**Crystals of space group P-3m1: shear modulus, elastic constant C12, transverse speed of sound and elastic constant C13**

Below are shear modulus, elastic constant C12, transverse speed of sound and elastic constant C13 for 9 crystals of space group P-3m1. The values come from PBEsol calculations run in VASP.

| crystal | shear modulus (GPa) | C12 (GPa) | transverse speed of sound (km/s) | C13 (GPa) |
|---|---|---|---|---|
| K2BaMgP2O8 | 49.22 | 63.02 | 3.6 | 31 |
| MgZn2Se3 | 40.49 | 50.75 | 2.7 | 47 |
| La2O3 | 44.11 | 131.09 | 2.5 | 87 |
| LiIrS2 | 45.58 | 68.87 | 2.5 | 39 |
| Sn3SeS2 | 32.96 | 31.14 | 2.4 | 46 |
| LuScO3 | 43.39 | 173.78 | 2.4 | 121 |
| In3Ir2 | 54.60 | 120.91 | 2.1 | 101 |
| AlIn2As3 | 24.44 | 55.16 | 2.0 | 65 |
| CsMo2BiO8 | 10.06 | 25.29 | 1.5 | 12 |

Sorting by elastic constant C12 brings out a trend. A higher elastic constant C12 generally means a higher elastic constant C13. K2BaMgP2O8 and MgZn2Se3 go against this. K2BaMgP2O8 has the higher elastic constant C12 (63.02 GPa against 50.75 GPa), yet its elastic constant C13 is lower: 31 GPa against 47 GPa. LuScO3 has the highest elastic constant C12 in the table, 173.78 GPa. CsMo2BiO8 has the lowest, 25.29 GPa.